# Table of minimum direct gaps for crystals that contain oxygen

Calculated minimum direct gaps for 11 crystals that contain oxygen. Method HSE06, program unnamed. Relaxation was done separately, with PBEsol. The mean atomic mass needs no calculation and is given from the formula. The results do not establish that all these crystals can be prepared. Several may exist only on paper.

```
crystal    structure  mean atomic mass (u)  minimum direct gap (eV)
Sc2Si2O7        C2/m                  23.5                      6.6
CaV2O6          C2/m                  26.4                      4.5
NbTlO3          Pbcm                  69.1                      4.2
SrTi2PbO6       Amm2                  48.7                      3.8
AlCuC2O6         R-3                  21.1                      3.5
Ba2ZrPbO6     P4/mmm                  66.9                      3.3
Hf2TiO6         Immm                  55.6                      3.3
ZnAu2O4     I4_1/amd                  74.8                      3.2
NiO         P4_2/mmc                  37.3                      2.3
Ba2HfPbO6     P4/mmm                  75.6                      2.1
AgAuO           Cmme                 106.9                      1.8
```

In most rows a higher mean atomic mass goes with a smaller minimum direct gap. NbTlO3 and NiO go against the trend. Mean atomic mass: 69.1 u and 37.3 u. Minimum direct gap: 4.2 eV and 2.3 eV, so the minimum direct gap of NbTlO3 is larger. The largest minimum direct gap belongs to Sc2Si2O7 (6.6 eV) and the smallest to AgAuO (1.8 eV).